## Computed lattice parameter a and density for crystals of space group P4/mmm that contain ruthenium

The table below lists the lattice parameter a and density of 6 crystals of space group P4/mmm that contain ruthenium, all calculated with vdW-DF-C09 in SIESTA.

| crystal | a (Å) | density (g/cm³) |
|---|---|---|
| Ba2RuPbO6 | 4.191 | 7.603 |
| Ba2ZrRuO6 | 4.087 | 6.816 |
| TaAlRu2 | 3.096 | 11.701 |
| Ti5Ru3 | 3.058 | 7.659 |
| Al3RhRu2 | 2.988 | 7.985 |
| PtRu | 2.707 | 17.271 |

The lattice parameter a and the density tend to move in opposite directions: where the lattice parameter a is larger, the density is mostly lower. The tendency does not hold for every pair. Ba2RuPbO6 has the larger lattice parameter a (4.191 Å against 4.087 Å for Ba2ZrRuO6), yet its density of 7.603 g/cm³ is higher than that of Ba2ZrRuO6, at 6.816 g/cm³. The density ranges from 6.816 g/cm³ for Ba2ZrRuO6 up to 17.271 g/cm³ for PtRu.